## Hafnium-doped crystals: substitution energy, distance to the site's neighbours and change in volume per atom

Here are the calculated substitution energy, distance to the site's neighbours and change in volume per atom of 8 hafnium-doped crystals. Method: PET-OMat-S, run in UPET 0.3.1.

| crystal | crystal structure | defect | substitution energy (eV) | mean distance to neighbours (Å) | change in volume (%) |
|---|---|---|---|---|---|
| Ca2Cu6P5 | I4/mmm | Hf-doped, cell of 26 atoms | 1.9 | 3.08 | -1.06 |
| Ti7Nb3Si6 | P-62m | Hf-doped, cell of 32 atoms | -0.1 | 3.05 | 0.81 |
| ZrPdAs | P-62m | Hf-doped, cell of 27 atoms | 0.4 | 2.96 | -0.19 |
| AlGaIn3Sb5 | R3m | Hf-doped, cell of 40 atoms | 0.8 | 2.81 | 0.11 |
| TiTa3C4 | Pmmm | Hf-doped, cell of 32 atoms | -0.8 | 2.26 | 0.58 |
| TiTa2NbC4 | R3m | Hf-doped, cell of 32 atoms | -0.1 | 2.26 | 1.29 |
| MgAlGaO4 | R3m | Hf-doped, cell of 28 atoms | -1.9 | 2.13 | 11.07 |
| SrTiO3 | I4/mcm | Hf-doped, cell of 40 atoms | -1.1 | 2.06 | 2.70 |

The distance to the site's neighbours is largest for Hf-doped Ca2Cu6P5, with 3.08 Å, and smallest for Hf-doped SrTiO3, with 2.06 Å. Crystals with a higher substitution energy mostly have a larger distance to the site's neighbours as well. Not all crystals follow this. Hf-doped AlGaIn3Sb5 has a higher substitution energy than Hf-doped Ti7Nb3Si6, 0.8 eV against -0.1 eV. Its distance to the site's neighbours, 2.81 Å, is still smaller than the 3.05 Å of Hf-doped Ti7Nb3Si6. Each defect is neutral. The energies assume atoms are exchanged with the pure elements.